Computed shear modulus and transverse speed of sound: crystals of space group P4/mmm

In this example we computed the shear modulus and transverse speed of sound of 13 crystals of space group P4/mmm. Every calculation used MACE-MPA-0 and was run in MACE.

\begin{tabular}{lrr}
\hline
crystal & shear modulus (GPa) & transverse speed of sound (km/s) \\
\hline
La2PN & 52.1 & 3.0 \\
NbVSiC & 83.0 & 3.7 \\
BaCaNb2O6 & 63.4 & 3.4 \\
CoNiSn4 & 33.5 & 2.0 \\
Rb2TaNbO6 & 112.8 & 4.1 \\
Al4CoPt & 60.9 & 3.1 \\
TiVC2 & 195.4 & 6.0 \\
SrPdO2 & 47.8 & 2.7 \\
LiHgO & 30.4 & 1.8 \\
Nb3W & 28.7 & 1.6 \\
BaNbPO2 & 49.7 & 3.0 \\
V5Mo3 & 52.3 & 2.6 \\
Mg2Co2N & 44.6 & 3.1 \\
\hline
\end{tabular}

The highest transverse speed of sound in the table belonged to TiVC2, with 6.0 km/s, and the lowest to Nb3W, with 1.6 km/s. As a rule, a higher shear modulus went along with a higher transverse speed of sound in this table. The rule was a tendency, and it had exceptions. Not all crystals followed this. Compared with Mg2Co2N, V5Mo3 had a higher shear modulus, 52.3 GPa against 44.6 GPa, and still a lower transverse speed of sound, 2.6 km/s against 3.1 km/s.